### Transverse speed of sound and effective electron mass of selected crystals that contain titanium

The transverse speed of sound and effective electron mass of 6 crystals that contain titanium were determined by PBEsol calculations in VASP and are presented below.

```json
[
  {"crystal": "BaCaTi2O6 (P4/mmm)", "transverse speed of sound (km/s)": 4.485, "electron mass (mₑ)": 0.549},
  {"crystal": "BaTiO3 (cubic perovskite)", "transverse speed of sound (km/s)": 4.341, "electron mass (mₑ)": 0.563},
  {"crystal": "Ti4Ni4Si3Ge (P-43m)", "transverse speed of sound (km/s)": 4.140, "electron mass (mₑ)": 0.846},
  {"crystal": "TiFeTe (half-Heusler)", "transverse speed of sound (km/s)": 3.211, "electron mass (mₑ)": 0.671},
  {"crystal": "ZrTi3Pd4Sn4 (P-43m)", "transverse speed of sound (km/s)": 2.620, "electron mass (mₑ)": 0.760},
  {"crystal": "ZrHfTiSiO8 (I-4)", "transverse speed of sound (km/s)": 2.577, "electron mass (mₑ)": 2.329}
]
```

The highest transverse speed of sound in the table, 4.485 km/s, belongs to BaCaTi2O6, and the lowest, 2.577 km/s, to ZrHfTiSiO8. With some exceptions, the crystals with a larger effective electron mass show a lower transverse speed of sound. One departure from the trend concerns Ti4Ni4Si3Ge and TiFeTe: the effective electron mass of Ti4Ni4Si3Ge is larger (0.846 mₑ versus 0.671 mₑ), yet its transverse speed of sound (4.140 km/s) is higher than that of TiFeTe (3.211 km/s).

Whether all of these crystals can actually be made is not determined by calculations of this type, and some exist only in theory.